We ran PBEsol calculations in SIESTA for 12 crystals of space group I4/mmm. The table gives the resulting density of states near the Fermi level, volume per atom and formation energy for each of them.

| crystal | DOS within 0.2 eV of the Fermi level (states/eV per atom) | volume per atom (Å³) | formation energy (eV/atom) |
|---|---|---|---|
| Hf2Ti3N5 | 0.400 | 10.3 | −2.144 |
| ScNi2Si2 | 0.683 | 13.6 | −0.863 |
| CuPt3 | 1.233 | 14.2 | −0.062 |
| LaN2 | 0.645 | 14.2 | −1.277 |
| CaNi2Si2 | 0.583 | 15.0 | −0.701 |
| Pt2Si | 0.247 | 15.3 | −0.684 |
| InPd3 | 0.394 | 15.7 | −0.453 |
| LaNi2Si2 | 0.795 | 15.9 | −0.813 |
| TaW2 | 0.383 | 16.3 | −0.117 |
| K2PdF4 | 0.240 | 16.8 | −2.227 |
| CsSc2P2 | 0.639 | 29.3 | −1.051 |
| La2Sb | 1.372 | 31.9 | −0.919 |

Looking at the formation energy column, the values range from −2.227 eV/atom for K2PdF4 up to −0.062 eV/atom for CuPt3. In this table, the density of states near the Fermi level and the formation energy show no clear relation. Hf2Ti3N5 has a density of states near the Fermi level of 0.400 states/eV per atom and InPd3 one of 0.394 states/eV per atom, nearly the same. The formation energy, however, comes out as −2.144 eV/atom for Hf2Ti3N5 and −0.453 eV/atom for InPd3.